Yttrium-doped crystals that contain oxygen: calculated distance to the site's neighbours, substitution energy and change in volume per atom

Calculations with SevenNet-l3i5 in SevenNet supplied the distance to the site's neighbours, substitution energy and change in volume per atom shown here for 11 yttrium-doped crystals that contain oxygen.

| crystal | crystal structure | defect | mean distance to neighbours (Å) | substitution energy (eV) | change in volume (%) |
|---|---|---|---|---|---|
| Ta2O5 | Cmmm | Y-doped, cell of 28 atoms | 2.244 | 2.879 | 3.2 |
| Zr3TiO8 | I-42m | Y-doped, cell of 24 atoms | 2.292 | 1.723 | 2.7 |
| ZrO2 | I4_1/amd | Y-doped, cell of 30 atoms | 2.252 | 1.905 | 2.2 |
| MgZnO2 | P3m1 | Y-doped, −1.5% biaxial strain in the (0001) plane, cell of 36 atoms | 2.135 | -0.323 | 1.6 |
| Sr2ZrTiO6 | I4/m | Y-doped, cell of 40 atoms | 2.230 | 1.900 | 1.6 |
| HfNb3O6 | R-3 | Y-doped, cell of 40 atoms | 2.258 | 0.161 | 1.5 |
| ZrHfGe2O8 | P422 | Y-doped, cell of 48 atoms | 2.346 | 0.822 | 1.3 |
| Ba2TiNbO6 | P4/mmm | Y-doped, cell of 30 atoms | 2.834 | 0.257 | -0.6 |
| LaAlO3 | R-3c | Y-doped, cell of 40 atoms | 2.669 | 0.406 | -0.6 |
| La2O3 | Ia-3 | Y-doped, cell of 40 atoms | 2.345 | -0.036 | -1.1 |
| CaRuO3 | P6_322 | Y-doped, cell of 30 atoms | 2.289 | -1.948 | -1.2 |

Crystals with a higher substitution energy mostly have a larger change in volume per atom as well, though not without exceptions. Y-doped LaAlO3 and Y-doped MgZnO2 run against this tendency: Y-doped LaAlO3 has the higher substitution energy of the two (0.406 eV against -0.323 eV), yet its change in volume per atom is smaller (-0.6 % against 1.6 %). The 4 crystals that contain zirconium have a mean substitution energy of 1.587 eV, the others one of 0.199 eV.

Neutral defects only, with energies for atoms exchanged with the pure elements.